## Crystals with the fcc structure: lattice parameter a and density

The table below lists the lattice parameter a and density of 18 crystals with the fcc structure, all calculated with PBE in VASP 6.6.1.

```
crystal	a (Å)	density (g/cm³)
Mn	3.495	8.5
Ir	3.872	22.0
Zn	3.928	7.2
Pt	3.967	20.8
W	4.038	18.5
Nb	4.214	8.2
Ga	4.223	6.1
Ta	4.223	16.0
Hf	4.477	13.2
Mg	4.515	1.8
Sc	4.620	3.0
Bi	5.024	10.9
Y	5.056	4.6
Pm	5.167	7.0
Na	5.252	1.1
La	5.280	6.3
Sr	6.031	2.7
K	6.656	0.9
```

Broadly speaking, where the lattice parameter a is larger, the density is lower. Compare La with Mg. Although La has the larger lattice parameter a of the two (5.280 Å and 4.515 Å), its density of 6.3 g/cm³ is higher than the 1.8 g/cm³ of Mg. The lattice parameter a ranges from 3.495 Å for Mn up to 6.656 Å for K.